The volume per atom, band gap and maximum atomic spin moment shown below were computed for 10 crystals that contain potassium using PBEsol in GPAW 26.7.0.

```
crystal     structure  volume per atom (Å³)  band gap (eV)  max. spin moment of an atom (μB)
K4VBiCl12        R-3m                 26.84           0.00                               0.6
KLaRu2O6         Imm2                 11.85           0.00                               1.1
K2CoAgF6        Fm-3m                 14.83           0.00                               2.5
K2OsBr3Cl3       Fmm2                 27.36           0.00                               1.3
KFeSe2           C2/c                 25.67           0.30                               2.7
KCrAs2S7           C2                 24.70           0.44                               2.5
KMnBi          P4/nmm                 29.31           0.56                               3.7
KCrAs2O7           C2                 17.70           1.32                               2.7
K3MoCl6         Fm-3m                 29.61           1.33                               2.3
K2MnF4         I4/mmm                 16.42           1.94                               4.4
```

In most cases, a crystal with a larger maximum atomic spin moment than another also has a larger band gap. Not every pair follows this pattern. Although KFeSe2 has a larger maximum atomic spin moment than K3MoCl6, 2.7 μB versus 2.3 μB, its band gap of 0.30 eV is smaller than that of K3MoCl6, which is 1.33 eV.